The values below are Poisson's ratio, volume per atom and minimum optical phonon frequency of 16 crystals that contain tantalum, computed with r2SCAN as implemented in the unnamed plane-wave code.

| crystal | structure | Poisson's ratio | volume per atom (Å³) | min. optical phonon at Γ (cm⁻¹) |
|---|---|---|---|---|
| TaSiC2 | P-4m2 | 0.3475 | 12.34 | 200 |
| TaMo | Cmmm | 0.3557 | 16.69 | 177 |
| TaBO4 | I4_1/amd | 0.2595 | 8.84 | 162 |
| TaVW2 | P4/mmm | 0.3771 | 15.69 | 139 |
| TaCo2Rh | P4/mmm | 0.2628 | 12.66 | 139 |
| TiTaAlMo | P4mm | 0.2945 | 16.37 | 137 |
| Ta2VN3 | P-6m2 | 0.2079 | 10.09 | 132 |
| Ta3NbC4 | P4/mmm | 0.2301 | 11.14 | 118 |
| TaCuW2 | P4mm | 0.3134 | 15.37 | 116 |
| TaInO4 | P2/c | 0.3233 | 12.09 | 108 |
| Ta2NbC3 | P-3m1 | 0.2217 | 11.16 | 102 |
| Ta3Nb | P4/mmm | 0.3640 | 18.06 | 98 |
| TaNbW2 | Cmm2 | 0.3408 | 16.82 | 90 |
| Ta3GaRu2 | P4/mmm | 0.3304 | 16.13 | 65 |
| TaNb2Ru3 | P4/mmm | 0.3823 | 15.81 | -110 |
| Cs2TaNbO6 | P4/mmm | 0.2244 | 13.94 | -377 |

Crystals with a larger volume per atom mostly have a higher Poisson's ratio as well, though not without exception. Compare TiTaAlMo and TaSiC2: the volume per atom is 16.37 Å³ for TiTaAlMo and 12.34 Å³ for TaSiC2, yet the Poisson's ratio of TiTaAlMo, 0.2945, is lower than that of TaSiC2, 0.3475. Likewise, TaNbW2 has a larger volume per atom than TaVW2, with 16.82 Å³ against 15.69 Å³, and yet the Poisson's ratio of TaNbW2, at 0.3408, is lower than the value of 0.3771 for TaVW2. For the 3 crystals that contain carbon, the mean volume per atom comes to 11.55 Å³. The remaining crystals average 14.50 Å³. Entries with a negative sign represent imaginary phonon frequencies. Their presence means the structure, in this form, is not dynamically stable.